### Crystals with the fluorite structure: lattice parameter a, Debye temperature, longitudinal speed of sound and minimum optical phonon frequency

We ran PET-OMAD-S calculations in UPET on 9 crystals with the fluorite structure, and what you see in the table are the resulting lattice parameter a, Debye temperature, longitudinal speed of sound and minimum optical phonon frequency.

```
crystal	a (Å)	elastic Debye temperature (K)	longitudinal speed of sound (km/s)	min. optical phonon at Γ (cm⁻¹)
CdF2	5.3903	301.22	4.748	217.75
PbCl2	6.9253	157.57	3.217	75.43
RhSn2	6.3152	227.82	3.993	143.57
PdSi2	5.7539	133.43	5.000	252.90
LuH2	4.9704	482.84	5.008	995.36
HgF2	5.5342	121.44	3.493	181.57
VH2	4.1622	549.28	6.779	1237.67
PtGe2	5.9970	127.61	3.645	159.68
ZrO2	5.0615	636.28	7.915	241.74
```

So longitudinal speed of sound and Debye temperature tend to rise together, and a higher longitudinal speed of sound generally means a higher Debye temperature. Not every crystal fits, though. PdSi2 has a longitudinal speed of sound of 5.000 km/s against 3.993 km/s for RhSn2, but its Debye temperature, at 133.43 K, is lower than the 227.82 K of RhSn2. The Debye temperature spans from 121.44 K for HgF2 up to 636.28 K for ZrO2.